### Calculated volume per atom and density for crystals of space group P-6m2

For this table I ran VASP with LDA on 17 crystals of space group P-6m2 and took their volume per atom and density from the output. The mean atomic mass I list is simply worked out from the formula of each crystal.

| crystal | volume per atom (Å³) | density (g/cm³) | mean atomic mass (u) |
|---|---|---|---|
| MoN2 | 9.2 | 7.49 | 41 |
| HfMoN2 | 10.4 | 12.12 | 76 |
| ZrMoN2 | 10.5 | 8.47 | 54 |
| TaWC2 | 10.7 | 15.15 | 97 |
| TiVC2 | 10.8 | 4.72 | 31 |
| TaNi6Si4 | 11.4 | 8.53 | 59 |
| HfCo6Si2Ge4 | 12.1 | 9.31 | 68 |
| ReWS4 | 16.9 | 8.17 | 83 |
| NbMo3S8 | 17.3 | 5.11 | 53 |
| Y4As2O3 | 18.0 | 5.66 | 61 |
| WSnS4 | 19.0 | 6.27 | 72 |
| NbPBr | 19.1 | 5.92 | 68 |
| TiSeS | 19.1 | 4.61 | 53 |
| Sc2AlAs3 | 19.3 | 4.91 | 57 |
| B2SbAs3 | 20.9 | 4.88 | 61 |
| Sc2GaInS6 | 21.1 | 3.68 | 47 |
| Y4P2S3 | 23.3 | 4.07 | 57 |

As far as I can see, density tends to drop as volume per atom rises in this set. One case that goes against this is WSnS4 and TiVC2: WSnS4 has the larger volume per atom of the two (19.0 Å³ against 10.8 Å³), yet its density of 6.27 g/cm³ is higher than the 4.72 g/cm³ of TiVC2. WSnS4 is denser than TiVC2 even though its volume per atom is larger, because its atoms are heavier on average: 72 u against 31 u. A further case is HfCo6Si2Ge4 compared with MoN2. With 12.1 Å³ against 9.2 Å³, HfCo6Si2Ge4 has a larger volume per atom, though its density is higher, at 9.31 g/cm³ for HfCo6Si2Ge4 and 7.49 g/cm³ for MoN2. I should explain why HfCo6Si2Ge4 is denser than MoN2 when its volume per atom is larger. Its mean atomic mass is 68 u, compared with 41 u for MoN2, and that outweighs the extra volume. Y4P2S3 comes out on top in volume per atom at 23.3 Å³, while MoN2 sits at the bottom with 9.2 Å³.